### Computed maximum shift of a host atom and defect formation energy for silicon vacancies in crystals that contain germanium

I computed the maximum shift of a host atom and defect formation energy of 11 silicon vacancies in crystals that contain germanium at the PET-OMat-S level with UPET 0.3.1, and the table below summarizes the values.

```
crystal,crystal structure,defect,max. shift of a host atom (Å),defect formation energy (eV)
W2MoSi5Ge,Cm,"Si vacancy (next to 1 Ge, 1 Mo, 4 Si and 4 W), cell of 26 atoms",0.10,2.12
Co2SiGe,P2_1,"Si vacancy (next to 7 Co, 5 Ge and 1 Si), cell of 31 atoms",0.16,1.80
Si5Ge2,R3m,"Si vacancy (site 1 of 10), cell of 41 atoms",0.26,2.75
Si2Ge,I-4m2,"Si vacancy (next to 4 Si), cell of 29 atoms",0.32,3.54
Si6Ge5C,P3m1,"Si vacancy (site 6 of 6), cell of 35 atoms",0.32,2.89
Si4Ge,I-4m2,"Si vacancy (site 2 of 5), cell of 49 atoms",0.32,3.58
Si11Ge3,Cm,"Si vacancy (site 9 of 11), cell of 55 atoms",0.37,3.12
SiGe,Cm,"Si vacancy (site 4 of 5), cell of 29 atoms",0.39,2.62
Si10GeSn,Cm,"Si vacancy (site 2 of 10), cell of 35 atoms",1.91,1.83
Si6Ge3Sn,R3m,"Si vacancy (site 6 of 6), cell of 29 atoms",2.01,2.81
Si8Ge3Sn,P3m1,"Si vacancy (site 3 of 8), cell of 35 atoms",2.02,1.28
```

The Si vacancy in Si4Ge has the highest defect formation energy in the table, at 3.58 eV, while the lowest defect formation energy, 1.28 eV, belongs to the Si vacancy in Si8Ge3Sn. For these crystals, knowing the maximum shift of a host atom says little about the defect formation energy. Of the crystals in the table, 3 contain tin. Their mean defect formation energy is 1.97 eV, while that of the others is 2.80 eV. Each defect is neutral. Atoms added or removed are exchanged with the pure elements, and the energies are given on that basis.